## Table of lattice parameter c and elastic constant C33 for crystals of the CdI2 type

Using VASP at the PBEsol level, we calculated the lattice parameter c and elastic constant C33 of 10 crystals of the CdI2 type. The results are tabulated below.

```json
[
  {"crystal": "CaSi2", "c (Å)": 4.83, "C33 (GPa)": 67.7},
  {"crystal": "BaGe2", "c (Å)": 5.24, "C33 (GPa)": 73.3},
  {"crystal": "BaSi2", "c (Å)": 5.20, "C33 (GPa)": 79.6},
  {"crystal": "PdTe2", "c (Å)": 5.09, "C33 (GPa)": 82.9},
  {"crystal": "Al2Cd", "c (Å)": 7.37, "C33 (GPa)": 88.3},
  {"crystal": "Al2Cu", "c (Å)": 6.16, "C33 (GPa)": 198.3},
  {"crystal": "Nb2Ge", "c (Å)": 5.57, "C33 (GPa)": 255.9},
  {"crystal": "Nb2B", "c (Å)": 4.98, "C33 (GPa)": 331.6},
  {"crystal": "Al2Re", "c (Å)": 2.67, "C33 (GPa)": 419.7},
  {"crystal": "IrRu2", "c (Å)": 6.56, "C33 (GPa)": 748.8}
]
```

At 748.8 GPa, the elastic constant C33 of IrRu2 is the highest in the set. At the other end, CaSi2 has an elastic constant C33 of 67.7 GPa. There is no obvious connection between the elastic constant C33 and the lattice parameter c of these crystals.